Calculated mean nearest-neighbour distance and formation energy of crystals that contain vanadium

For 14 crystals that contain vanadium, the mean nearest-neighbour distance and formation energy were calculated with MACE-MPA-0, using MACE 0.3.16, and are collected in the table below. The mean atomic mass in the table is fixed by the formula of each crystal, so no calculation is needed for it.

| crystal | mean nearest-neighbour distance (Å) | formation energy (eV/atom) | mean atomic mass (u) |
|---|---|---|---|
| VW (I4_1/amd) | 2.69 | -0.079 | 117 |
| V7Mn (I4/mmm) | 2.55 | -0.096 | 51 |
| HfVAl2Sb2 (F222) | 2.81 | -0.098 | 88 |
| VCo2Pt2Ge (P-6m2) | 2.45 | -0.164 | 105 |
| Nb2VWC4 (Pmm2) | 2.19 | -0.166 | 59 |
| V7Ru (Im-3m) | 2.60 | -0.173 | 57 |
| NbVC (P4/nmm) | 2.07 | -0.436 | 52 |
| V3Mn3Si2 (Pm) | 2.44 | -0.436 | 47 |
| Ta2VWC2 (P3m1) | 2.13 | -0.457 | 103 |
| VB2 (P6/mmm) | 1.91 | -0.743 | 24 |
| Zr2V3C2N3 (I4mm) | 2.06 | -0.925 | 40 |
| Nb4VN5 (P-6m2) | 2.20 | -1.015 | 49 |
| TiNbVN3 (C2/m) | 2.07 | -1.230 | 39 |
| ZrTi3V2N6 (Pmm2) | 2.08 | -1.484 | 35 |

On the whole, the mean nearest-neighbour distance and the formation energy rise together: where the mean nearest-neighbour distance is larger, the formation energy is mostly higher too. Not every pair follows the tendency. Nb4VN5 has the larger mean nearest-neighbour distance (2.20 Å, compared with 2.07 Å for NbVC), yet its formation energy is lower (-1.015 eV/atom, compared with -0.436 eV/atom).

The 4 crystals that contain nitrogen have a mean formation energy of -1.163 eV/atom. For the others, the mean is -0.285 eV/atom. Although Nb2VWC4 and Nb4VN5 are nearly equal in mean nearest-neighbour distance, 2.19 Å against 2.20 Å, they differ clearly in formation energy, -0.166 eV/atom against -1.015 eV/atom. Of the crystals in the table, VW has the highest formation energy (-0.079 eV/atom) and ZrTi3V2N6 has the lowest formation energy (-1.484 eV/atom).